Point defects in crystals that contain tellurium: outward shift of the neighbours, gap between filled and empty levels and maximum shift of a host atom

Given: the outward shift of the neighbours, gap between filled and empty levels and maximum shift of a host atom of 9 point defects in crystals that contain tellurium, as calculated with r2SCAN in the unnamed plane-wave code.

<table>
<tr><th>crystal</th><th>crystal structure</th><th>defect</th><th>mean outward shift of neighbours (Å)</th><th>gap between filled and empty levels (eV)</th><th>max. shift of a host atom (Å)</th></tr>
<tr><td>GeSn4Te5</td><td>R-3m</td><td>Sn vacancy (site 2 of 2), cell of 29 atoms</td><td>0.00</td><td>0.000</td><td>0.30</td></tr>
<tr><td>MgZn4Te2Se3</td><td>Cm</td><td>Zn-on-Te antisite (next to 4 Zn), cell of 30 atoms</td><td>-0.17</td><td>0.835</td><td>0.82</td></tr>
<tr><td>Zn2CdTe3</td><td>P3m1</td><td>Zn-on-Cd antisite, cell of 24 atoms</td><td>-0.14</td><td>1.385</td><td>0.17</td></tr>
<tr><td>Sn3Te2S</td><td>P-3m1</td><td>Sn vacancy (next to 3 S and 3 Te), cell of 23 atoms</td><td>0.16</td><td>0.000</td><td>0.39</td></tr>
<tr><td>ZnHg2Te3</td><td>Cm</td><td>Te vacancy (site 3 of 6), cell of 23 atoms</td><td>-0.13</td><td>0.786</td><td>1.45</td></tr>
<tr><td>Sn3Pb3Te4Se2</td><td>P-1</td><td>Se-on-Sn antisite (site 2 of 2), cell of 36 atoms</td><td>0.10</td><td>0.234</td><td>0.48</td></tr>
<tr><td>HgZnTe2</td><td>P6_3mc</td><td>Zn-on-Hg antisite, cell of 32 atoms</td><td>-0.14</td><td>0.476</td><td>0.17</td></tr>
<tr><td>Ge4Te3S</td><td>Cm</td><td>Te-on-Ge antisite (site 2 of 3), cell of 32 atoms</td><td>0.14</td><td>0.000</td><td>0.30</td></tr>
<tr><td>Hf2Te3S3</td><td>–</td><td>Te-on-S antisite (site 3 of 3), sheet, cell of 32 atoms</td><td>0.12</td><td>0.000</td><td>0.29</td></tr>
</table>

In this table, maximum shift of a host atom and gap between filled and empty levels show no clear relation.